Calculated volume per atom and band gap of crystals of two elements

Listed below are 11 crystals of two elements with their volume per atom and band gap, all calculated with PBE+D3+SOC using SIESTA 5.4.2.

| crystal | volume per atom (Å³) | band gap (eV) |
|---|---|---|
| K2Se (antifluorite) | 37.812 | 2.122 |
| CdBr2 (P6_3mc) | 29.130 | 2.772 |
| AlN (zinc blende) | 10.565 | 3.289 |
| AlSb (zinc blende) | 29.894 | 1.103 |
| KCl (rock salt) | 32.655 | 5.046 |
| CsCl (rock salt) | 44.562 | 4.772 |
| AlP (zinc blende) | 20.749 | 1.542 |
| AlAs (zinc blende) | 23.378 | 1.444 |
| CdCl2 (P6_3mc) | 25.089 | 3.529 |
| CdI2 (P6_3mc) | 36.281 | 1.938 |
| TeI2 (rutile) | 45.861 | 0.184 |

Sorting by the volume per atom gives no clear order in the band gap. The mean band gap is 4.449 eV for the 3 crystals that contain chlorine and 1.799 eV for the others.